**Worked example: density and mean nearest-neighbour distance of crystals that contain antimony**

Using VASP at the PBE level, we computed the density and mean nearest-neighbour distance of 6 crystals that contain antimony. The table collects these results. The column with the mean atomic mass comes straight from the formula, not from the calculations.

| crystal | structure | density (g/cm³) | mean atomic mass (u) | mean nearest-neighbour distance (Å) |
|---|---|---|---|---|
| GaSbAs2 | R3m | 4.7 | 85.3 | 2.57 |
| InNi2Sb | Immm | 8.9 | 88.5 | 2.72 |
| Ga5Sb4As | I-4 | 5.3 | 91.1 | 2.60 |
| In2SbAs | C222 | 6.8 | 106.6 | 2.92 |
| GaIn2Sb3 | C222 | 5.4 | 110.8 | 2.77 |
| Ag3Bi2SbTe6 | P-3m1 | 7.6 | 135.7 | 3.06 |

Crystals with a larger mean nearest-neighbour distance mostly have a higher density as well, although this is a tendency rather than a strict rule. In2SbAs and InNi2Sb go against this. The mean nearest-neighbour distance is larger for In2SbAs (2.92 Å) than for InNi2Sb (2.72 Å), whereas the density of In2SbAs, 6.8 g/cm³, is lower than that of InNi2Sb, 8.9 g/cm³. Averaged over the 3 crystals that contain gallium, the density is 5.1 g/cm³. For the remaining crystals the average is 7.8 g/cm³.